### Calculated effective hole mass and formation energy for crystals that contain germanium

This table holds effective hole mass and formation energy for 11 crystals that contain germanium, each obtained from PBEsol calculations run in GPAW 26.7.0.

| crystal | hole mass (mₑ) | formation energy (eV/atom) |
|---|---|---|
| BeCdGe2As4 (I-4) | 0.084 | −0.0770 |
| Si5GeSn3C9 (P31m) | 0.471 | 0.2807 |
| ZrGeO4 (Pmma) | 2.147 | −2.5442 |
| Ge2Pb4TeSe4S (Amm2) | 0.208 | −0.3438 |
| Na3LiGe4 (Pnma) | 0.357 | −0.1901 |
| Cd4Si3GeAs4P4 (P1) | 0.158 | −0.1309 |
| YTaSiGeO8 (I-4) | 1.528 | −2.7262 |
| SiGeO4 (C2) | 4.546 | −2.1759 |
| CsGeI2Br (Pmmm) | 0.297 | −1.0682 |
| SiGe3 (C2/m) | 0.086 | 0.0270 |
| HgGeSe2 (Pmn2_1) | 0.269 | −0.1653 |

The formation energy is highest for Si5GeSn3C9 at 0.2807 eV/atom and lowest for YTaSiGeO8 at −2.7262 eV/atom. A higher formation energy tends to go with a smaller effective hole mass in this set. The trend breaks for Si5GeSn3C9 and Ge2Pb4TeSe4S. Although the formation energy of Si5GeSn3C9 is higher, at 0.2807 eV/atom against −0.3438 eV/atom, its effective hole mass of 0.471 mₑ is larger than the 0.208 mₑ of Ge2Pb4TeSe4S. Averaged over the 3 crystals that contain oxygen, the formation energy is −2.4821 eV/atom. The remaining entries average −0.2084 eV/atom.